## Values of surface energy and mean nearest-neighbour distance in films that contain copper

The table below lists the surface energy and mean nearest-neighbour distance of 11 films that contain copper, all calculated with SevenNet-0 in SevenNet.

| crystal | crystal structure | film | surface energy (J/m²) | mean nearest-neighbour distance (Å) |
|---|---|---|---|---|
| NiCu2Pt(010) | C2/m | 4.0 Å | 1.87 | 2.45 |
| CuRh(11-20) | WC type | 4.0 Å | 1.74 | 2.45 |
| Ga3CoCu(11-20) | P3m1 | 4.1 Å | 0.93 | 2.44 |
| SrCu2O3(100) | Cmmm | 5.9 Å | 0.75 | 2.00 |
| AlInCu2O4(11-20) | P-3m1 | 6.1 Å | 0.57 | 1.86 |
| GaCuO2(10-10) | P6_3/mmc | 5.2 Å | 0.55 | 1.87 |
| BaCu2As2(101) | I4/mmm | 11.8 Å | 0.40 | 2.61 |
| In4CuAg(100) | I422 | 6.8 Å | 0.39 | 2.77 |
| GaCuSeS(010) | Cc | 7.7 Å | 0.36 | 2.29 |
| InCuSe2(110) | I-42d | 6.1 Å | 0.28 | 2.44 |
| CsRbCu2O4(010) | Amm2 | 12.7 Å | 0.18 | 2.09 |

The mean nearest-neighbour distance ranges from 1.86 Å for AlInCu2O4(11-20) up to 2.77 Å for In4CuAg(100). In this table the surface energy and the mean nearest-neighbour distance show no clear relation to each other.